### Ionisation energy, band gap and electron affinity for films that contain sulfur

For 7 films that contain sulfur, the table lists ionisation energy, band gap and electron affinity as calculated at the WC level in PySCF. The geometries come from a prior relaxation with PBE.

```
crystal	crystal structure	film	ionisation energy (eV)	band gap (eV)	electron affinity (eV)
GeSnTeS(010)	Cm	6.3 Å	4.6	0.514	4.1
BaAg2SnS4(001)	I222	12.5 Å	5.0	0.795	4.2
In2S3(10-11)	R-3c	8.2 Å	6.7	1.359	5.4
Li2S(110)	antifluorite	6.1 Å	5.4	3.209	2.1
Ge2TeS(010)	Cm	8.1 Å	4.9	0.939	3.9
Ge4SnTe4S(010)	Cm	6.3 Å	4.9	0.648	4.3
Zn3Se2S(110)	–	12 Å, S at the surface	5.6	1.507	4.1
```

- At the top end of band gap is Li2S(110) with 3.209 eV. At the bottom end is GeSnTeS(010) with 0.514 eV.
- On the whole, the band gap rises with the ionisation energy, though not for every pair.
- The tendency does not hold for In2S3(10-11) and Li2S(110). Although In2S3(10-11) has the higher ionisation energy, 6.7 eV compared with 5.4 eV, its band gap of 1.359 eV is smaller than the 3.209 eV of Li2S(110).
- I find a mean band gap of 0.652 eV for the 3 crystals that contain tin and of 1.754 eV for the remainder.